Listed below are 9 crystals of three elements with their effective electron mass and formation energy, as computed with r2SCAN in GPAW 26.7.0.

```
crystal,structure,electron mass (mₑ),formation energy (eV/atom)
MgSiO3,R-3c,0.4,-2.7188
SnSiO4,P2,0.5,-2.1771
Al3InO6,R3,0.4,-2.8533
Sn2Pb3O7,Cmcm,0.7,-1.4798
ZnCd3S4,Pm,0.2,-0.8517
ZnSiN2,Pna2_1,0.3,-0.9316
ZrCdN2,P3m1,0.3,-0.9285
LiGaSe2,I-42d,0.3,-1.0576
Cd7HgSe8,P3m1,0.1,-0.6953
```

Of the crystals listed, Cd7HgSe8 has the highest formation energy (-0.6953 eV/atom) and Al3InO6 the lowest (-2.8533 eV/atom). Crystals with a higher formation energy generally have a smaller effective electron mass. Although Sn2Pb3O7 has a higher formation energy than Al3InO6 (-1.4798 eV/atom and -2.8533 eV/atom), its effective electron mass of 0.7 mₑ is larger than the 0.4 mₑ of Al3InO6. The 4 crystals that contain oxygen have a mean formation energy of -2.3072 eV/atom, the others a mean of -0.8929 eV/atom.